For this table I ran UPET 0.3.1 with PET-OMAD-S on 10 crystals of four elements and took their minimum optical phonon frequency and maximum zone-centre phonon frequency without LO shift from the output.

```
crystal      structure  min. optical phonon at Γ (cm⁻¹)  max. phonon at Γ, no LO shift (cm⁻¹)
Zr2Nb2MoN5         R3m                            84.08                                571.74
Hf2Ru3MoSi3       Amm2                            97.71                                433.24
La2AgPtGe2       P-6m2                            50.15                                197.85
ZnTeH4N2          P2_1                            40.05                               3311.33
Li2ScTaSe4        P2/m                            75.40                                334.96
Cs2InCuCl6       P-3m1                           -46.51                                270.37
Zn4GaAuOs2        R-3m                            47.51                                207.11
Hf2Si2PBr         P4mm                            98.50                                344.62
TaNbSiC            R3m                           129.67                                663.48
Mg2ScTaS6        Fm-3m                          -210.56                                490.43
```

There is no pattern I can make out linking minimum optical phonon frequency to maximum zone-centre phonon frequency without LO shift for these crystals. The maximum zone-centre phonon frequency without LO shift ranges from 197.85 cm⁻¹ for La2AgPtGe2 up to 3311.33 cm⁻¹ for ZnTeH4N2. I should explain the minus signs in the phonon table. Each one marks an imaginary frequency, which means the structure would not stay in this form. One caveat: calculations of this sort cannot confirm that every crystal here can be made, and some are only known on paper.